**Crystals that contain zinc: shear modulus and effective hole mass**

For 7 crystals that contain zinc, the shear modulus and effective hole mass below were calculated with rVV10 using the unnamed code.

| crystal | structure | shear modulus (GPa) | hole mass (mₑ) |
|---|---|---|---|
| MnZnCl4 | C2/m | 12 | 1.5 |
| ZnMoO4 | C2/c | 34 | 1.4 |
| ZnPbTe2 | P6_3mc | 12 | 0.9 |
| Zn2Al2Se5 | P-3m1 | 20 | 0.6 |
| ZnSiSe3 | R-3 | 17 | 0.3 |
| ZnAl2SiAs4 | I-42m | 40 | 0.2 |
| ZnAlGaSiAs4 | I-4 | 40 | 0.1 |

Effective hole mass and shear modulus tend to run opposite ways: a larger effective hole mass mostly means a lower shear modulus. ZnMoO4 and ZnSiSe3 run against the tendency. ZnMoO4 has the larger effective hole mass, 1.4 mₑ against 0.3 mₑ, yet the higher shear modulus, 34 GPa against 17 GPa.